In the following table I have gathered the transverse speed of sound and Poisson's ratio of 10 crystals of three elements, which were obtained from PET-OMat-S+D3(BJ) calculations carried out in UPET.

| crystal | transverse speed of sound (km/s) | Poisson's ratio |
|---|---|---|
| Li7VO6 (R3) | 4.69 | 0.261 |
| FeSeS (P2/m) | 4.22 | 0.200 |
| ScInN2 (Pmmn) | 4.11 | 0.247 |
| LaLu3N4 (Pm-3m) | 3.38 | 0.217 |
| Hf5GeN8 (R-3m) | 2.72 | 0.341 |
| Ga2InAs3 (P3m1) | 2.40 | 0.282 |
| In4As3P (R3m) | 2.23 | 0.293 |
| Cd2As3P (C2) | 1.84 | 0.304 |
| InAgBr4 (P2_1/c) | 1.28 | 0.357 |
| In2IBr (Amm2) | 1.27 | 0.293 |

There is a tendency in the table for a higher Poisson's ratio to go together with a lower transverse speed of sound, even if not every crystal fits it. Hf5GeN8 does not follow this trend, however: its Poisson's ratio is higher than that of In2IBr (0.341 against 0.293), yet its transverse speed of sound, 2.72 km/s, is higher than the 1.27 km/s of In2IBr. The two ends of the range of transverse speed of sound are Li7VO6, with the highest transverse speed of sound of 4.69 km/s, and In2IBr, with the lowest transverse speed of sound of 1.27 km/s. A mean transverse speed of sound of 2.26 km/s is found for the 5 crystals that contain indium, against 3.37 km/s for all the others.